Computed minimum direct gaps of crystals of 5 elements

Calculations with LDA in SIESTA supply the minimum direct gaps of 17 crystals of 5 elements, and the table collects the results. The structures used here were not relaxed with the same method but had been relaxed beforehand with PBEsol. The mean atomic mass given in the table is not a result of the calculations but follows directly from the chemical formula.

```
crystal                 minimum direct gap (eV)  mean atomic mass (u)
BaSrTiSnO6 (Pmmm)                          2.90                 48.75
Ba4HfTi2SnO12 (Amm2)                       2.32                 56.71
KLiTaNbO6 (R3)                             2.52                 41.59
KLiTaNbSe6 (R3)                            0.55                 79.37
Ca3Li3SbAsP (P-6)                          0.95                 40.97
CaH2CClO3 (C2/m)                           3.53                 17.19
SrCaTaAlO6 (F-43m)                         3.46                 43.16
Sc4Al2GaInN8 (P2/m)                        0.73                 33.15
KLiTaNbS6 (R3)                             0.63                 51.23
BaSrZn2S2O2 (Amm2)                         2.44                 56.48
ZnBeGeSnP4 (I-4)                           1.21                 48.70
SrHfTiPbO6 (Pmmm)                          2.37                 61.72
Ca2MgP2H4O10 (P-1)                         5.64                 17.39
AlGaIn2As3P (Cm)                           0.40                 72.76
NaLiAsPN4 (I-4)                            4.14                 23.98
Ba4HfSnPb2O12 (P4/mmm)                     0.35                 72.65
Na2SiSnCO7 (P2_1/m)                        3.13                 26.40
```

- Crystals with a larger minimum direct gap tend to have a lower mean atomic mass, although this is a tendency rather than a strict rule.
- BaSrTiSnO6 and Sc4Al2GaInN8 run against this tendency. BaSrTiSnO6 has the larger minimum direct gap (2.90 eV against 0.73 eV), while its mean atomic mass of 48.75 u is higher than the 33.15 u of Sc4Al2GaInN8.
- A further exception is BaSrZn2S2O2: its minimum direct gap of 2.44 eV is larger than the 0.95 eV of Ca3Li3SbAsP, yet its mean atomic mass, 56.48 u, is higher than that of Ca3Li3SbAsP, 40.97 u.
- Going down a group for one element while keeping the rest fixed, as in KLiTaNbO6 2.52 eV, KLiTaNbS6 0.63 eV, KLiTaNbSe6 0.55 eV, the minimum direct gap decreases steadily.
- The two ends of the table in minimum direct gap are Ca2MgP2H4O10, with 5.64 eV, and Ba4HfSnPb2O12, with 0.35 eV, the former having the largest minimum direct gap and the latter the smallest minimum direct gap.